## Table of band gaps for crystals with the rock-salt structure

This table lists the band gaps of 6 crystals with the rock-salt structure, which I calculated with HSE06 in PySCF. The geometries were relaxed with PBEsol in a separate step before I ran these calculations. Note on the mean atomic mass: it is derived from the formula, not from the calculations.

<table>
<tr><th>crystal</th><th>mean atomic mass (u)</th><th>band gap (eV)</th></tr>
<tr><td>CsI</td><td>129.9</td><td>4.9</td></tr>
<tr><td>CsBr</td><td>106.4</td><td>5.7</td></tr>
<tr><td>BaTe</td><td>132.5</td><td>2.0</td></tr>
<tr><td>GeS</td><td>52.3</td><td>0.0</td></tr>
<tr><td>SrO</td><td>51.8</td><td>4.9</td></tr>
<tr><td>CsCl</td><td>84.2</td><td>6.3</td></tr>
</table>

The mean atomic mass and the band gap appear unrelated in this set of crystals. Replacing one element by the next one down its group lowers the band gap each time: CsCl 6.3 eV, CsBr 5.7 eV, CsI 4.9 eV. For the 3 crystals that contain caesium, the band gap averages 5.6 eV, against 2.3 eV for the remaining ones.